Using GPAW and PBE, we obtained the volumes per atom of 13 crystals of space group C2/m that contain antimony, listed in the table that follows. The mean atomic mass listed alongside is simply derived from each formula.

| crystal | volume per atom (Å³) | mean atomic mass (u) |
|---|---|---|
| InAuSb2 | 25.48 | 138.83 |
| BaSb2 | 37.10 | 126.95 |
| GeSnSb4Te8 | 31.10 | 121.37 |
| BaZrSb6 | 32.10 | 119.89 |
| InSb | 27.47 | 118.29 |
| Pd3BiSbSe2 | 21.94 | 115.42 |
| RbSb2 | 42.20 | 109.66 |
| AuSbS2 | 22.06 | 95.71 |
| KSb2 | 39.46 | 94.21 |
| Pb2BiSbS6 | 26.52 | 93.75 |
| NaSb2 | 33.40 | 88.84 |
| Na4PtRuSb4 | 25.84 | 87.52 |
| Ba2BiSbS6 | 27.68 | 79.78 |

The mean atomic mass and the volume per atom do not appear to be related in any systematic way here.